We calculated the density and volume per atom of 12 elemental crystals with PBE+D3(BJ) in VASP, and the table summarizes the results.

```
crystal        density (g/cm³)  volume per atom (Å³)
W (fcc)                   19.0                  16.1
Ge (Cmcm)                  6.5                  18.5
Ga (Pm-3m)                 6.1                  19.1
As (Pm-3m)                 6.4                  19.4
Hg (P6_3/mmc)             12.9                  25.9
In (I4/mmm)                7.3                  26.1
Pb (I4/mmm)               11.3                  30.5
Br (Cmce)                  4.3                  31.2
Te (Fmmm)                  6.4                  32.9
Na (I4/mmm)                1.1                  33.9
I (Fmmm)                   5.6                  37.5
Sr (I4_1/amd)              2.8                  51.8
```

The volume per atom is largest for Sr (51.8 Å³) and smallest for W (16.1 Å³). Crystals with a higher density mostly have a smaller volume per atom, though this is a tendency and not a strict rule. The trend does not hold for Pb and Ga. The density is 11.3 g/cm³ for Pb and 6.1 g/cm³ for Ga, while the volume per atom is 30.5 Å³ and 19.1 Å³ respectively, so the volume per atom of Pb is larger. At first sight it may seem odd that Pb is denser than Ga although it has the larger volume per atom. The explanation is that its atoms are heavier on average, 207 u against 70 u, and density is the mean atomic mass divided by the volume per atom. Compare Ge and Te. Their densities are almost equal, 6.5 g/cm³ and 6.4 g/cm³, while the volume per atom is 18.5 Å³ for Ge and 32.9 Å³ for Te.